## Crystals that contain tellurium: calculated formation energy and density of states near the Fermi level

Listed below are the calculated formation energy and density of states near the Fermi level of 10 crystals that contain tellurium. The calculations were done with optB88-vdW in CP2K 2026.2.

| crystal | formation energy (eV/atom) | DOS within 0.2 eV of the Fermi level (states/eV per atom) |
|---|---|---|
| ZrTe (WC type) | -0.855 | 0.18 |
| GaTlTeS (Fmmm) | -0.171 | 0.24 |
| PdTeSe (P3m1) | -0.260 | 0.46 |
| PtSnTe4 (P-3m1) | -0.207 | 0.51 |
| TiTeSe (P-6m2) | -0.862 | 0.53 |
| TiNbTe2Se2 (Pm) | -0.777 | 0.59 |
| PdTe (rock salt) | -0.190 | 0.66 |
| MoSnTe4 (P2/m) | -0.050 | 0.67 |
| GaAuTeS (Fmmm) | -0.002 | 0.72 |
| PdTe (zinc blende) | -0.020 | 0.91 |

Looking down the table, one sees that the formation energy mostly follows the density of states near the Fermi level: crystals with a higher density of states near the Fermi level usually have a higher formation energy. TiNbTe2Se2 is an exception to this trend: its density of states near the Fermi level is higher than that of GaTlTeS (0.59 states/eV per atom against 0.24 states/eV per atom), yet its formation energy is lower (-0.777 eV/atom against -0.171 eV/atom). The comparison of TiTeSe with PdTeSe gives a further counterexample. The density of states near the Fermi level is higher for TiTeSe (0.53 states/eV per atom) than for PdTeSe (0.46 states/eV per atom), while the formation energy is lower for TiTeSe (-0.862 eV/atom) than for PdTeSe (-0.260 eV/atom). Of all entries, PdTe (zinc blende) shows the highest density of states near the Fermi level, at 0.91 states/eV per atom, while ZrTe shows the lowest density of states near the Fermi level, at 0.18 states/eV per atom.